Comparing crystals that contain potassium by density and elastic constant C33

Each of the 8 crystals that contain potassium in this table comes with its density and elastic constant C33, as calculated with PET-OMat-S in UPET 0.3.1.

| crystal | structure | density (g/cm³) | C33 (GPa) |
|---|---|---|---|
| K4CdAs2 | R-3m | 2.5 | 31.6 |
| K3Fe2Cl7 | I4/mmm | 2.5 | 38.4 |
| KMnO2 | I-42d | 3.3 | 48.7 |
| K5Cd2As3 | I4/mmm | 3.4 | 40.0 |
| KHfAsCl2 | P-6m2 | 3.9 | 58.9 |
| K3VBi2O9 | P4/mmm | 5.6 | 158.1 |
| K2IrMoO6 | P4/mmm | 6.2 | 366.8 |
| KPd2As2 | P4/mmm | 6.5 | 80.4 |

A higher elastic constant C33 mostly comes with a higher density. Compare KMnO2 with K5Cd2As3. KMnO2 has a higher elastic constant C33, 48.7 GPa against 40.0 GPa, and still its density, at 3.3 g/cm³, is lower than that of K5Cd2As3, at 3.4 g/cm³.